Computed formation energy, elastic constant C33 and minimum optical phonon frequency for crystals that contain ruthenium

Below are 6 crystals that contain ruthenium. Their formation energy, elastic constant C33 and minimum optical phonon frequency were calculated with MACE-MPA-0. The program was MACE 0.3.16. The mean atomic mass comes from the formula alone. No calculation was needed for it.

```
crystal     structure  mean atomic mass (u)  formation energy (eV/atom)  C33 (GPa)  min. optical phonon at Γ (cm⁻¹)
RuMoN2          P-3m1                  56.3                        0.10      580.1                          −183.64
RuMoN2         P4/mmm                  56.3                        0.31      507.7                          −384.21
Ru4Si3C            R3                  62.6                       −0.23      329.6                           123.98
CoNi2Ru           R3m                  69.3                        0.22      458.9                            90.15
TiIrRuW          P4mm                 131.2                       −0.22      313.1                            71.27
NiPdRu2Si2      P-6m2                  70.6                       −0.31      330.0                          −138.30
```

The mean atomic mass and the elastic constant C33 tend to move in opposite directions. There may be exceptions. The tendency does not hold for CoNi2Ru and Ru4Si3C. The mean atomic mass of CoNi2Ru is 69.3 u, that of Ru4Si3C is 62.6 u. The elastic constant C33 of CoNi2Ru is 458.9 GPa, that of Ru4Si3C is 329.6 GPa, so it is higher for CoNi2Ru.

CoNi2Ru (69.3 u) and NiPdRu2Si2 (70.6 u) are close in mean atomic mass. In elastic constant C33 they are far apart, at 458.9 GPa and 330.0 GPa. The elastic constant C33 ranges from 313.1 GPa for TiIrRuW to 580.1 GPa for RuMoN2 (P-3m1). Check the phonon table for negative frequencies. Each one stands for an imaginary frequency. Their presence means that this form of the structure is not stable.